## Band gap and density of crystals that contain hydrogen

Using the unnamed code at the PBE level, we calculated the band gap and density of 8 crystals that contain hydrogen. The values are listed below. Note the mean atomic mass column: it comes straight from the formula rather than from the calculations. Volumes calculated with PBE are generally slightly larger than measured values, which leads to densities that are slightly too low.

```
crystal,band gap (eV),mean atomic mass (u),density (g/cm³)
OsH3 (P6_3/mmc),0.00,48,13.7
MoH3 (P6/mmm),0.00,25,7.0
TiH3 (Im-3m),0.00,13,3.3
CsH3 (I4/mmm),2.33,34,3.1
AlH2 (P4/mmm),0.00,10,1.9
NaH (CsCl type),1.03,12,1.5
NaH (R-3m),3.46,12,1.4
MgH2 (Cmme),2.70,9,0.7
```

On the whole, the density is lower where the band gap is larger. Compare CsH3 with AlH2: CsH3 has the larger band gap (2.33 eV against 0.00 eV) but the higher density (3.1 g/cm³ against 1.9 g/cm³).